# Results for crystals of four elements: elastic constant C12 and formation energy

Below are 9 crystals of four elements with their elastic constant C12 and formation energy. All values come from PET-OMat-S calculations run in UPET 0.3.1.

```
crystal     structure  C12 (GPa)  formation energy (eV/atom)
AlGa2As2P       I-4m2       23.0                       -0.40
Ga4InSb4As        R3m       26.9                       -0.13
HgPbSeS          P3m1       28.5                       -0.27
YHf3Mn3Ge6       P6mm       35.1                       -0.30
Ti6SiSnB          P-6       81.6                       -0.52
InNi3AuBi        P3m1      107.6                        0.05
AlFeCo3Pd3      P-4m2      132.0                       -0.15
VWSi3Ge          P4mm      149.9                       -0.28
Ta3VCrC5          R3m      170.4                       -0.41
```

At the two ends of the formation energy range are InNi3AuBi, with 0.05 eV/atom, and Ti6SiSnB, with -0.52 eV/atom. Knowing the elastic constant C12 of a crystal in this table says little about its formation energy.

Some of these crystals exist only on paper, and calculations of this kind cannot tell whether they can be made.